We have now calculated the formation energy and density of states near the Fermi level for 7 crystals that contain hafnium, using LDA in SIESTA 5.4.2, and the results are collected in the table.

```
crystal     structure  formation energy (eV/atom)  DOS within 0.2 eV of the Fermi level (states/eV per atom)
HfTi2Fe        P4/mmm                      −0.192                                                       1.06
HfTaAlN3         P3m1                      −1.839                                                       0.19
Hf3NbAlSi3         Pm                      −0.759                                                       0.24
Hf5C2N3          C2/m                      −1.952                                                       0.22
HfPtTe2Se2         Pm                      −0.646                                                       0.27
Hf3IrSi4           Pm                      −0.708                                                       0.37
HfTaNb2N4        P2/m                      −1.799                                                       0.38
```

Of the crystals in the table, HfTi2Fe has the highest density of states near the Fermi level, at 1.06 states/eV per atom, and HfTaAlN3 the lowest, at 0.19 states/eV per atom. As a rough rule here, the higher the formation energy, the higher the density of states near the Fermi level. HfPtTe2Se2 and HfTaNb2N4 go against this. The formation energy of HfPtTe2Se2 is higher (−0.646 eV/atom versus −1.799 eV/atom), but its density of states near the Fermi level, 0.27 states/eV per atom, is lower than the 0.38 states/eV per atom of HfTaNb2N4.